Here we have calculated the minimum optical phonon frequency and density for 7 crystals of three elements, using optB88-vdW as the method and CP2K as the program, and collected the results in a table.

\begin{tabular}{lrrr}
\hline
crystal & structure & min. optical phonon at Γ (cm⁻¹) & density (g/cm³) \\
\hline
B2PN & Cmm2 & 44 & 2.12 \\
AlGaBi2 & P3m1 & 43 & 6.34 \\
In5As4P & Imm2 & 35 & 5.12 \\
In4P3Cl3 & P-1 & 26 & 4.24 \\
KNbO3 & Amm2 & -69 & 4.53 \\
BaPCl & I4mm & -76 & 3.52 \\
CaPCl & I4mm & -118 & 2.14 \\
\hline
\end{tabular}

If we sort the table by minimum optical phonon frequency, B2PN comes out on top with 44 cm⁻¹, and CaPCl sits at the bottom with -118 cm⁻¹. Sorting the table by minimum optical phonon frequency leaves the values of density in no recognisable order, so the two appear unrelated in this set. Among the crystals listed, 3 contain chlorine. Their minimum optical phonon frequency averages -56 cm⁻¹, compared with 13 cm⁻¹ for the others. Before moving on, check the sign of every phonon frequency in the table. A negative entry is the usual way of writing an imaginary frequency, and such a frequency means the structure is not stable in this form.